# Fermi velocity and density of states near the Fermi level of crystals of the CdI2 type

The following table gives calculated Fermi velocity and density of states near the Fermi level for 15 crystals of the CdI2 type. The calculations used PBE and were carried out with FLEUR MaX-R8.1. All calculations start from structures previously relaxed with PBEsol. The mean atomic mass is not a calculated result. It follows directly from the chemical formula.

| crystal | mean Fermi velocity (×10⁵ m/s) | DOS within 0.2 eV of the Fermi level (states/eV per atom) | mean atomic mass (u) |
|---|---|---|---|
| TaW2 | 7.8 | 0.431 | 182.9 |
| W2Mo | 8.0 | 0.490 | 154.5 |
| NbW2 | 8.2 | 0.444 | 153.5 |
| CoIr2 | 4.7 | 1.050 | 147.8 |
| TiW2 | 3.8 | 1.044 | 138.5 |
| LiAu2 | 12.0 | 0.253 | 133.6 |
| PtRu2 | 5.2 | 1.025 | 132.4 |
| Ta2C | 4.5 | 0.230 | 124.6 |
| Ag2O | 3.8 | 0.635 | 77.2 |
| Nb2Si | 5.7 | 0.520 | 71.3 |
| Nb2B | 3.9 | 0.661 | 65.5 |
| Al2Cd | 12.2 | 0.342 | 55.5 |
| Al2Mo | 4.3 | 0.565 | 50.0 |
| NiSi2 | 9.6 | 0.290 | 38.3 |
| Al2Ni | 6.3 | 0.385 | 37.6 |

Crystals with a higher Fermi velocity tend to have a lower density of states near the Fermi level, although the relation is not strict. One case that departs from this is W2Mo, whose Fermi velocity of 8.0 ×10⁵ m/s exceeds the 4.5 ×10⁵ m/s of Ta2C, while its density of states near the Fermi level of 0.490 states/eV per atom is higher than the 0.230 states/eV per atom of Ta2C. A further exception concerns CoIr2 and Ag2O. CoIr2 has the higher Fermi velocity (4.7 ×10⁵ m/s against 3.8 ×10⁵ m/s), yet its density of states near the Fermi level is higher (1.050 states/eV per atom against 0.635 states/eV per atom).